**Exercise: density and volume per atom for crystals of space group Cmmm that contain oxygen**

We look at 8 crystals of space group Cmmm that contain oxygen. The table gives their density and volume per atom. The values were calculated in VASP with PBE.

```
crystal    density (g/cm³)  volume per atom (Å³)
SiCO4                3.488                   8.3
TiSiO4               4.138                   9.4
Ti3GeO8              4.552                  10.5
Sc3TaO7              5.354                  12.1
SrCd4PbO6            6.807                  17.1
TaAsO4               7.121                  12.4
TaNbO4               7.689                  12.2
Ir3O8                9.089                  11.7
```

The density ranges from 3.488 g/cm³ for SiCO4 to 9.089 g/cm³ for Ir3O8. The volume per atom and the density mostly rise together. A crystal with a larger volume per atom usually has a higher density. Compare SrCd4PbO6 and Ir3O8. The volume per atom is larger for SrCd4PbO6, 17.1 Å³ against 11.7 Å³. Still, the density of SrCd4PbO6 is lower, 6.807 g/cm³ against 9.089 g/cm³. Recall the relation. Density equals mean atomic mass over volume per atom. If the mass is in u and the volume in Å³, the factor 1.6605 converts the result to g/cm³. Compare Sc3TaO7 with TaNbO4. The volume per atom is almost equal, 12.1 Å³ and 12.2 Å³. But the density is 5.354 g/cm³ for Sc3TaO7 and 7.689 g/cm³ for TaNbO4.